Below are calculated values of density and volume per atom for 9 crystals that contain hydrogen. The calculations used PBE in GPAW. Unlike the other columns, the mean atomic mass follows directly from the formula. PBE usually gives volumes slightly larger than measured. Densities therefore come out slightly too low.

```
crystal,structure,density (g/cm³),volume per atom (Å³),mean atomic mass (u)
KH,rock salt,1.45,23.02,20.1
SrH2,fluorite,2.93,16.91,29.9
MgMnSn2H6,Amm2,4.42,12.14,32.3
InCuH2O2,P-4m2,5.21,11.29,35.4
ZnPbH4,P4/mmm,6.85,11.17,46.1
ScHF,half-Heusler,3.28,10.96,21.7
NaZnH3,cubic perovskite,3.04,9.97,18.3
LiH,rock salt,0.81,8.16,4.0
MoSiH2O6,R-3,4.79,7.71,22.2
```

Crystals with a higher mean atomic mass mostly have a higher density as well. The tendency has exceptions. SrH2 and ScHF do not fit the tendency. The mean atomic mass is 29.9 u for SrH2 and 21.7 u for ScHF. The density is 2.93 g/cm³ for SrH2 and 3.28 g/cm³ for ScHF, so the density of SrH2 is lower. Density is mean atomic mass over volume per atom. For SrH2, the heavier atoms are outweighed by the space they occupy. Its volume per atom is 16.91 Å³, against 10.96 Å³ for ScHF. This makes SrH2 the less dense crystal. The density ranges from 0.81 g/cm³ for LiH to 6.85 g/cm³ for ZnPbH4.